# Point defects in crystals that contain silicon and their change in volume per atom and distance to the site's neighbours

Below, 16 point defects in crystals that contain silicon are listed together with their change in volume per atom and distance to the site's neighbours. All values were obtained from calculations with PBEsol in VASP 6.6.1.

| crystal | crystal structure | defect | change in volume (%) | mean distance to neighbours (Å) |
|---|---|---|---|---|
| SiGeO4 | Cmmm | Ag-doped, cell of 24 atoms | 5.5 | 2.0093 |
| Si2GeC | Cm | 16.7% Ga | 1.2 | 2.0095 |
| Si7Ge4C3 | Imm2 | 14.3% Ga | 0.8 | 2.0701 |
| ZrSiC2 | P3m1 | 25% Ta | -2.0 | 2.0718 |
| Co2NiSi6 | P-3m1 | 12.5% Fe | 0.2 | 2.2923 |
| Si | R-3m | 6.25% P, −2% biaxial strain in the (111) plane | -0.2 | 2.3409 |
| HfCoNiSi2 | I-4m2 | Ga-doped, cell of 25 atoms | 1.8 | 2.3986 |
| Si3Ge5 | P3m1 | 8.33% Ga | 0.4 | 2.4101 |
| Si5Sn3 | P3m1 | 20% Al | 2.9 | 2.5187 |
| Ba3Al2Si2 | Immm | 25% Ge | 0.4 | 2.5638 |
| Si3Ge4Sn | Amm2 | 12.5% Sb, +2.4% biaxial strain in the (001) plane | 1.9 | 2.6686 |
| TiSi2 | Fddd | 4.17% Ga | 0.7 | 2.6789 |
| ZrTiSi2 | Pm | 12.5% Ta | 0.0 | 2.6949 |
| SiGe2Sn | P-4m2 | 6.25% Sb | 2.0 | 2.7199 |
| CaSi | Cmcm | 25% Sb | 5.9 | 2.7757 |
| Mg2Si | antifluorite | Sb-doped, cell of 48 atoms | 0.6 | 2.7822 |

Values of distance to the site's neighbours extend from 2.0093 Å, calculated for Ag-doped SiGeO4, up to 2.7822 Å, calculated for Sb-doped Mg2Si. No consistent connection is found here between change in volume per atom and distance to the site's neighbours. The 3 crystals that contain carbon have a mean distance to the site's neighbours of 2.0505 Å, against 2.5272 Å for the remaining ones.